## Crystals that contain potassium: band gaps

For 10 crystals that contain potassium, we calculated the band gaps with G0W0@PBEsol in VASP, and the results are listed in the table. Before these calculations, the structures had been relaxed with PBE, which is not the method used for the values here. Do not confuse the mean atomic mass with the calculated values. It is taken from the formula.

```
crystal         structure  band gap (eV)  mean atomic mass (u)
KLiTiN2             P-4m2           3.00                 24.38
K2Li2HfTiN4         I-42m           2.76                 37.45
K2TaNbO6             P4mm           2.78                 44.80
KLaHfTiO6           F-43m           3.78                 50.04
KLiHfN2             P-4m2           2.59                 50.51
K2Se         antifluorite           3.60                 52.39
K2PtCl4            P4/mmm           4.37                 59.30
KLaHf2O6             Amm2           5.59                 63.10
K2Te         antifluorite           3.52                 68.60
K2IBr              P4/mmm           5.15                 71.25
```

The largest band gap in the table belongs to KLaHf2O6, at 5.59 eV, and the smallest to KLiHfN2, at 2.59 eV. As a rule, the crystals with a larger band gap also have a higher mean atomic mass, though the rule is not strict. A counterexample is KLiTiN2, which has a larger band gap than KLiHfN2 (3.00 eV against 2.59 eV) and still a mean atomic mass that is lower (24.38 u against 50.51 u). If we split the table, the 3 crystals that contain nitrogen average 2.78 eV in band gap, and the rest average 4.11 eV.